The density of states near the Fermi level and volume per atom of 9 crystals of space group P4/mmm were calculated with PBEsol in the unnamed code and are tabulated below.

```
crystal    DOS within 0.2 eV of the Fermi level (states/eV per atom)  volume per atom (Å³)
Lu2NiSiS6                                                        0.4                 17.70
AuPt                                                             0.8                 15.96
TaAl6W                                                           0.5                 15.23
RuMoSi4                                                          0.3                 14.84
MgTi6AlC2                                                        0.6                 14.58
Hg3BN3                                                           0.2                 14.13
FePbO2                                                           0.5                 13.74
TiNbCN                                                           0.4                 10.23
TiWCN                                                            0.5                  9.81
```

The table shows no clear relation between density of states near the Fermi level and volume per atom. The volume per atom averages 11.39 Å³ among the 3 crystals that contain nitrogen and 15.34 Å³ among the rest. Among these crystals the volume per atom is largest for Lu2NiSiS6 (17.70 Å³) and smallest for TiWCN (9.81 Å³). The calculations do not establish whether all of these crystals can be made, and some of them exist only on paper.